Computed surface energy and mean nearest-neighbour distance for a set of films with (11-20) faces

The table below lists the surface energy and mean nearest-neighbour distance of 9 films with (11-20) faces, all calculated with RPBE in SIESTA.

| crystal | crystal structure | film | surface energy (J/m²) | mean nearest-neighbour distance (Å) |
|---|---|---|---|---|
| TiMoN2(11-20) | P-6m2 | 7.0 Å | 1.26 | 2.0091 |
| CoAg(11-20) | WC type | 8.1 Å | 0.86 | 2.5116 |
| Al2PN(11-20) | R3m | 5.2 Å | 0.75 | 1.9957 |
| Li3GaIn(11-20) | R3m | 6.9 Å | 0.65 | 2.7959 |
| GaAlP2(11-20) | R3m | 3.9 Å | 0.57 | 2.3345 |
| Si2Pb(11-20) | P3m1 | 4.2 Å | 0.49 | 2.5314 |
| MgSnAs2(11-20) | R3m | 6.5 Å | 0.46 | 2.6268 |
| CsLaNF(11-20) | R3m | 3.9 Å | 0.36 | 2.4582 |
| InBP2(11-20) | R3m | 5.5 Å | 0.01 | 2.1122 |

Within this set, the surface energy of a crystal gives little indication of its mean nearest-neighbour distance. Of the crystals listed, TiMoN2(11-20) has the highest surface energy (1.26 J/m²), while the lowest surface energy belongs to InBP2(11-20) (0.01 J/m²).